A table of band gap, electron affinity and ionisation energy for films with (110) faces

What follows is a table of 9 films with (110) faces with their band gap, electron affinity and ionisation energy, each value calculated with HSE06 in VASP. For the structures, I took the ones previously relaxed with PBEsol.

| crystal | crystal structure | film | band gap (eV) | electron affinity (eV) | ionisation energy (eV) |
|---|---|---|---|---|---|
| PbSnS2(110) | P4/mmm | 11.8 Å | 1.54 | 2.9 | 4.46 |
| SrPbTe2(110) | – | 9 Å, Pb at the surface | 1.22 | 4.1 | 5.36 |
| TiPtSn2Te8(110) | – | 11 Å, Ti at the surface | 0.86 | 4.5 | 5.38 |
| Hg2TeSe(110) | Pmc2_1 | 7.7 Å | 1.28 | 4.2 | 5.51 |
| RbI(110) | CsCl type | 12.3 Å | 4.19 | 1.4 | 5.63 |
| ZnTe(110) | zinc blende | 12.9 Å | 2.63 | 3.0 | 5.65 |
| BP(110) | zinc blende | 16.0 Å | 1.16 | 4.8 | 5.94 |
| CdSe(110) | zinc blende | 6.4 Å | 2.42 | 3.8 | 6.17 |
| CsF(110) | rock salt | 8.5 Å | 5.71 | 0.8 | 6.54 |

The band gap and the electron affinity broadly run against each other here, so that a larger band gap usually comes with a smaller electron affinity. Not every pair fits, though. Hg2TeSe(110) has a band gap of 1.28 eV and SrPbTe2(110) one of 1.22 eV, so Hg2TeSe(110) is the one with the larger band gap, and still its electron affinity of 4.2 eV is larger than the 4.1 eV of SrPbTe2(110). Averaged over the 4 crystals that contain tellurium, the band gap is 1.50 eV, compared with 3.00 eV for the rest.